**Computed band gap and mean nearest-neighbour distance for a set of films with (0001) faces that contain germanium**

Calculated values of band gap and mean nearest-neighbour distance are given for 6 films with (0001) faces that contain germanium. All calculations were carried out in the unnamed plane-wave code at the PBE level.

```
crystal          crystal structure                     film  band gap (eV)  mean nearest-neighbour distance (Å)
Li2AgGe(0001)                 R-3m                   14.4 Å           0.00                               2.6001
Ge3N4(0001)                 P6_3/m                    6.2 Å           1.07                               1.7983
MgGeO3(0001)                   R-3                    4.6 Å           3.20                               1.9144
Mg2TiGeO6(0001)                  –   9 Å, Ge at the surface           3.46                               1.8430
Al3Ge2(0001)                     –  12 Å, Ge at the surface           0.00                               2.8403
TiGe(0001)                P6_3/mmc                    7.6 Å           0.18                               2.5180
```

Crystals with a larger mean nearest-neighbour distance tend to have a smaller band gap. An exception to this tendency is MgGeO3(0001): its mean nearest-neighbour distance is larger than that of Ge3N4(0001) (1.9144 Å against 1.7983 Å), yet its band gap is larger (3.20 eV against 1.07 eV).